Films with (100) faces: ionisation energy, band gap and electron affinity

The table below lists the ionisation energy, band gap and electron affinity of 13 films with (100) faces, all calculated with LDA in VASP. For the geometries, I used structures that had already been relaxed with PBEsol, a different method.

```
crystal,crystal structure,film,ionisation energy (eV),band gap (eV),electron affinity (eV)
Al2O3(100),C2/m,11.5 Å,7.265,4.37,2.89
BaCdAsF(100),P4/nmm,10.9 Å,3.810,0.79,3.02
SiO2(100),Pna2_1,5.1 Å,8.698,5.51,3.19
Si5Ge(100),Imm2,"3.9 Å, H-capped",5.192,1.97,3.22
PbClF(100),P4/nmm,10.2 Å,6.590,3.32,3.27
Si2Ge(100),C2/m,"11.7 Å, H-capped",4.681,0.87,3.81
ZnCd2SeS2(100),I-4m2,4.1 Å,5.835,1.86,3.98
AlGaO3(100),C2/m,17.5 Å,7.147,3.10,4.04
Li2SnO3(100),Cmc2_1,15.1 Å,6.509,2.16,4.35
GaIn2As3(100),I-4m2,6.3 Å,5.061,0.19,4.87
MgTa2O6(100),P4_2/mnm,9.5 Å,8.387,3.26,5.13
HfSnO4(100),Cmmm,10.2 Å,7.621,1.09,6.53
GeO2(100),rutile,6.6 Å,8.778,2.23,6.55
```

Crystals with a larger band gap mostly have a higher ionisation energy as well, though not in every case. Al2O3(100) doesn't fit that tendency. Its band gap is larger than that of GeO2(100) (4.37 eV against 2.23 eV), yet its ionisation energy is lower (7.265 eV against 8.778 eV). Split the table by whether the crystals contain oxygen: the 7 that do average 7.772 eV in ionisation energy, the others 5.195 eV.